For 10 crystals of space group R3m that contain nitrogen, volume per atom, band gap and formation energy were calculated with vdW-DF-C09, using SIESTA 5.4.2. The table gives the results. Mean atomic masses come from the formulas, not from the calculations.

| crystal | volume per atom (Å³) | band gap (eV) | mean atomic mass (u) | formation energy (eV/atom) |
|---|---|---|---|---|
| Ge2SiN4 | 9.66 | 1.7 | 32.77 | −0.5764 |
| SiGe4SnN8 | 10.55 | 1.3 | 39.24 | −0.2992 |
| ZnSiN2 | 10.56 | 0.7 | 30.37 | −0.8079 |
| MgSiN2 | 11.03 | 1.4 | 20.10 | −1.1289 |
| CdSiN2 | 12.31 | 0.0 | 42.13 | −0.3972 |
| NaCNO | 13.84 | 4.4 | 16.25 | −1.0906 |
| Al2PN | 15.29 | 0.0 | 24.74 | −0.7992 |
| Ga2In2AsN3 | 16.43 | 0.0 | 60.75 | −0.2262 |
| GaIn3As2N2 | 20.66 | 0.0 | 74.01 | −0.0173 |
| GaIn4As3N2 | 22.21 | 0.0 | 78.18 | −0.0569 |

Of all entries, GaIn3As2N2 shows the highest formation energy (−0.0173 eV/atom) and MgSiN2 the lowest (−1.1289 eV/atom). Sorting by mean atomic mass brings out a trend. A higher mean atomic mass generally means a higher formation energy. ZnSiN2 and Al2PN go against this. ZnSiN2 has the higher mean atomic mass (30.37 u against 24.74 u), yet its formation energy is lower: −0.8079 eV/atom against −0.7992 eV/atom.